This table gives band gap and density for 8 crystals of space group I-4m2, all values calculated with PBE+D3(BJ) in CP2K.

```json
[
  {"crystal": "Ga2InP3", "band gap (eV)": 1.12, "density (g/cm³)": 4.35},
  {"crystal": "Al2GaSb3", "band gap (eV)": 0.77, "density (g/cm³)": 4.64},
  {"crystal": "Ga2InN3", "band gap (eV)": 0.58, "density (g/cm³)": 6.31},
  {"crystal": "In3As2N", "band gap (eV)": 0.00, "density (g/cm³)": 5.89},
  {"crystal": "Al5SbAs4", "band gap (eV)": 1.17, "density (g/cm³)": 3.85},
  {"crystal": "Ga2InSb3", "band gap (eV)": 0.00, "density (g/cm³)": 5.49},
  {"crystal": "Ga3As2N", "band gap (eV)": 0.00, "density (g/cm³)": 5.50},
  {"crystal": "Ga2InAs3", "band gap (eV)": 0.00, "density (g/cm³)": 5.32}
]
```

Crystals with a higher density generally have a smaller band gap. The tendency does not hold for Ga2InN3 and Ga2InSb3: the density of Ga2InN3 is higher (6.31 g/cm³ against 5.49 g/cm³), while its band gap is larger (0.58 eV against 0.00 eV).